I used VASP 6.6.1 with rev-vdW-DF2 to calculate the band gap and layer spacing of 9 sheets that contain sulfur, and the table lists the results.

| crystal | form | band gap (eV) | layer spacing (Å) |
|---|---|---|---|
| VS2 | 2 layers | 0.000 | 5.96 |
| Hf2Se3S | 3 layers | 0.433 | 6.12 |
| TaMoSe2S2 | 3 layers | 0.000 | 6.27 |
| Hf3Te2Se3S | 2 layers | 0.000 | 6.39 |
| TaS2 | turned 180°, S over S | 0.000 | 6.48 |
| WMoTeS3 | 2 layers | 0.663 | 6.61 |
| WS2 | turned 180°, S over S | 1.673 | 6.76 |
| GaInS2 | turned 180°, S over a hollow | 1.309 | 7.92 |
| Al8Te2Se3S3 | 2 layers | 1.237 | 8.26 |

The table shows a general trend of larger band gaps in crystals with larger layer spacings. TaS2 does not fit this tendency: its layer spacing is larger than that of Hf2Se3S (6.48 Å against 6.12 Å), yet its band gap is smaller (0.000 eV against 0.433 eV).

Al8Te2Se3S3 and WS2 form another exception. In my results the layer spacing of Al8Te2Se3S3 is 8.26 Å and that of WS2 is 6.76 Å, making it the larger layer spacing of the two. The band gap of Al8Te2Se3S3, however, is 1.237 eV, which is smaller than the 1.673 eV found for WS2. Of the crystals in the table, Al8Te2Se3S3 has the largest layer spacing (8.26 Å) and VS2 the smallest (5.96 Å).